# A table of mean nearest-neighbour distance, formation energy and density for crystals that contain boron

In this section we turn to 9 crystals that contain boron, whose mean nearest-neighbour distance, formation energy and density were calculated with PBEsol using VASP 6.6.1 and are set out in the table below. The mean atomic mass in the table is not a result of the calculations but follows directly from the chemical formula.

| crystal | structure | mean atomic mass (u) | mean nearest-neighbour distance (Å) | formation energy (eV/atom) | density (g/cm³) |
|---|---|---|---|---|---|
| ScAlB2N4 | R3m | 19 | 1.6819 | -0.95 | 3.49 |
| InB3P2N2 | Amm2 | 30 | 1.6931 | 0.08 | 4.10 |
| LuFe2B2C | I4/mmm | 53 | 1.8447 | -0.40 | 8.47 |
| HgSiB2C | Pmn2_1 | 52 | 1.8936 | 0.43 | 6.46 |
| Ag4BN2Cl | P4/mmm | 63 | 1.9927 | 0.22 | 6.78 |
| GaBSbAs | Pmm2 | 69 | 2.2794 | 0.18 | 5.67 |
| Ti3Ga2Cu3B | Amm2 | 54 | 2.3740 | -0.20 | 6.77 |
| Al8Si5B | R-3m | 26 | 2.4293 | 0.28 | 2.22 |
| AgSnB | P6_3/mmc | 79 | 2.4912 | 0.78 | 7.49 |

The largest mean nearest-neighbour distance in the table belongs to AgSnB and the smallest to ScAlB2N4, the two values being 2.4912 Å and 1.6819 Å. The mean nearest-neighbour distance broadly follows the formation energy, so that crystals whose formation energy is higher tend to have a mean nearest-neighbour distance that is larger too. A departure from this tendency is seen for HgSiB2C and Ti3Ga2Cu3B. Of the two, HgSiB2C has the higher formation energy, 0.43 eV/atom compared with -0.20 eV/atom, whereas its mean nearest-neighbour distance, 1.8936 Å, is smaller than the 2.3740 Å of Ti3Ga2Cu3B.